### Table of maximum zone-centre phonon frequency without LO shift, transverse speed of sound and volume per atom for crystals of space group P2/m

I calculated the maximum zone-centre phonon frequency without LO shift, transverse speed of sound and volume per atom of 8 crystals of space group P2/m with MACE-MPA-0 in MACE, and the table below lists the results.

\begin{tabular}{lrrr}
\hline
crystal & max. phonon at Γ, no LO shift (cm⁻¹) & transverse speed of sound (km/s) & volume per atom (Å³) \\
\hline
NaLiIr2O4 & 491 & 2.15 & 10.9 \\
Co3CuTe4 & 197 & 1.99 & 18.7 \\
TiTa5Ru6 & 252 & 2.60 & 15.8 \\
SiGeSn2O8 & 797 & 4.33 & 10.7 \\
Ge2Sn4Se3S3 & 204 & 2.09 & 24.7 \\
Ti3TaO8 & 683 & 3.82 & 11.1 \\
Zn4Te2SeS & 184 & 2.07 & 20.8 \\
TaNb2VO8 & 691 & 3.16 & 12.1 \\
\hline
\end{tabular}

As a rule, a higher transverse speed of sound goes with a higher maximum zone-centre phonon frequency without LO shift in this table. Compare TiTa5Ru6 with NaLiIr2O4: the first has the higher transverse speed of sound (2.60 km/s against 2.15 km/s) and still the lower maximum zone-centre phonon frequency without LO shift (252 cm⁻¹ against 491 cm⁻¹). The maximum zone-centre phonon frequency without LO shift ranges from 184 cm⁻¹ for Zn4Te2SeS to 797 cm⁻¹ for SiGeSn2O8. Mean maximum zone-centre phonon frequency without LO shift: 666 cm⁻¹ over the 4 crystals that contain oxygen, 209 cm⁻¹ over the rest.